All values in the following table come from PBE calculations in VASP and give the maximum gap near the Fermi level and maximum shift of a host atom of 7 point defects in crystals that contain magnesium.

| crystal | crystal structure | defect | max. gap near the Fermi level (eV) | max. shift of a host atom (Å) |
|---|---|---|---|---|
| Mg4ZnSe5 | I4/m | Zn-on-Mg antisite, cell of 30 atoms | 0.83 | 0.1 |
| Mg3Zn5O8 | Pm | H interstitial, cell of 33 atoms | 1.42 | 0.4 |
| Mg2SiGeN4 | Pc | Ge-on-N antisite (site 2 of 4), cell of 32 atoms | 1.63 | 0.6 |
| Mg3Zn4CdO8 | Pm | O vacancy (site 4 of 6), cell of 31 atoms | 1.88 | 0.4 |
| Mg2TiO4 | Imma | Mg-on-Ti antisite, cell of 28 atoms | 2.39 | 0.1 |
| LiMgH3 | R3c | Mg vacancy, cell of 69 atoms | 3.75 | 0.4 |
| MgHf2ZnO6 | R3 | Hf vacancy (site 1 of 2), cell of 39 atoms | 3.82 | 0.4 |

In this table the maximum gap near the Fermi level and the maximum shift of a host atom show no clear relation to each other. The maximum gap near the Fermi level ranges from 0.83 eV for the Zn-on-Mg antisite in Mg4ZnSe5 up to 3.82 eV for the Hf vacancy in MgHf2ZnO6.